Here we summarize PBEsol+D3(BJ) calculations in SIESTA 5.4.2 of the band gaps for 12 crystals that contain oxygen. We took the structures as relaxed with r2SCAN and did not relax them again. The mean atomic mass is not a result of the calculations. It follows directly from the formula.

| crystal | structure | band gap (eV) | mean atomic mass (u) |
|---|---|---|---|
| MgBi2O6 | Cmmm | 0.00 | 59.8 |
| MgBi2O6 | P4_2/mnm | 0.18 | 59.8 |
| MgZnCd2O4 | Cmc2_1 | 0.59 | 47.3 |
| LaSO | Cmce | 1.42 | 62.3 |
| Ba2Sb2O5 | P2_1/c | 1.67 | 66.5 |
| Ga2O3 | C2/m | 2.10 | 37.5 |
| ZnAlInO4 | Imma | 2.19 | 38.7 |
| ZnSiO3 | R3m | 2.25 | 28.3 |
| KIO3 | R3m | 2.41 | 42.8 |
| Ba3BPO7 | P6_3mc | 3.62 | 47.1 |
| MgSiO3 | R3c | 5.44 | 20.1 |
| AlPO4 | P3_121 | 5.78 | 20.3 |

Of all the crystals listed, AlPO4 has the largest band gap (5.78 eV) and MgBi2O6 (Cmmm) the smallest (0.00 eV). Crystals with a larger band gap mostly have a lower mean atomic mass, though the trend is not strict. Compare Ba3BPO7 and Ga2O3. The band gap is larger for Ba3BPO7 (3.62 eV against 2.10 eV), but the mean atomic mass of Ba3BPO7 is higher (47.1 u against 37.5 u), contrary to the trend.

Calculations of this kind do not show whether all of these crystals can be made. Some of them exist only on paper.